Computed transverse speed of sound and density of crystals of space group Pm

SevenNet calculations with SevenNet-l3i5 give the transverse speed of sound and density of the 18 crystals of space group Pm listed here.

| crystal | transverse speed of sound (km/s) | density (g/cm³) |
|---|---|---|
| Mg3CdHg2Te6 | 1.47 | 5.220 |
| PdPtSi | 1.47 | 12.441 |
| ZnCd5Se5S | 1.71 | 5.186 |
| Ga3In3Te5Se | 1.73 | 6.237 |
| Zn4TeSeS2 | 2.09 | 4.723 |
| Ni2Pd2Si3Ge | 2.19 | 7.197 |
| BaCaHf2O6 | 2.28 | 7.228 |
| Ni6Ru2Si3Ge | 2.38 | 8.211 |
| Zn6WMoN8 | 2.47 | 6.474 |
| TiV3Pd4Si4 | 2.74 | 7.128 |
| HfTiMo2Si8 | 2.83 | 6.099 |
| Si5GeSn2 | 2.84 | 3.861 |
| Mn3FeCo4P4 | 2.99 | 7.168 |
| Hf2TiMoSi4 | 3.02 | 8.046 |
| TiV3Co2Pd2Si4 | 3.04 | 6.718 |
| CrCoNi2B4 | 3.54 | 6.866 |
| Al2Ga3InN6 | 3.99 | 5.313 |
| TiTaNbC3 | 4.47 | 9.018 |

Extremes of density: PdPtSi at 12.441 g/cm³ and Si5GeSn2 at 3.861 g/cm³. The transverse speed of sound appears unrelated to the density within this set. Similar density (5.220 g/cm³ for Mg3CdHg2Te6, 5.313 g/cm³ for Al2Ga3InN6) does not imply similar transverse speed of sound here: 1.47 km/s against 3.99 km/s. The 4 crystals that contain palladium have a mean density of 8.371 g/cm³, against 6.404 g/cm³ for the rest.